None of the values in this table are measured. The formation energy, volume per atom and density of these 10 crystals of four elements come from PBEsol calculations carried out in VASP 6.6.1.

```
crystal                formation energy (eV/atom)  volume per atom (Å³)  density (g/cm³)
NaLi2CuO2 (I4mm)                          -1.3960                 11.58             3.17
Y3Sc3InN7 (R3m)                           -1.6411                 12.70             5.74
Cd4SiSnO8 (I-4)                           -1.5317                 14.64             5.87
Ti2Nb2PdSi3 (Pmmm)                        -0.5498                 14.79             6.63
Li2Nb2Te3O3 (R3)                          -1.2734                 18.18             5.76
Ca3Ag3AsP2 (P-6)                          -0.8056                 19.64             5.46
AlIn4As3N2 (C2)                           -0.1779                 20.81             5.90
Al2Ag2Se3S (C2)                           -0.6184                 23.07             4.85
In3AgSb2Se2 (P-4m2)                       -0.1893                 30.90             5.74
CdSnBiSb (I2_12_12_1)                      0.0590                 35.76             6.52
```

The volume per atom runs from 11.58 Å³ for NaLi2CuO2 up to 35.76 Å³ for CdSnBiSb. A larger volume per atom usually goes with a higher formation energy in this table. This is a tendency, and it has exceptions. The tendency does not hold everywhere. Take Ca3Ag3AsP2 and Ti2Nb2PdSi3: Ca3Ag3AsP2 has the larger volume per atom, 19.64 Å³ against 14.79 Å³, but its formation energy of -0.8056 eV/atom is lower than the -0.5498 eV/atom of Ti2Nb2PdSi3. Take Cd4SiSnO8 and Ti2Nb2PdSi3. Their volumes per atom are close, 14.64 Å³ and 14.79 Å³, while their formation energies are clearly apart, -1.5317 eV/atom and -0.5498 eV/atom. Among the crystals that contain oxygen, of which there are 3, the volume per atom averages 14.80 Å³. The rest of the table averages 22.52 Å³.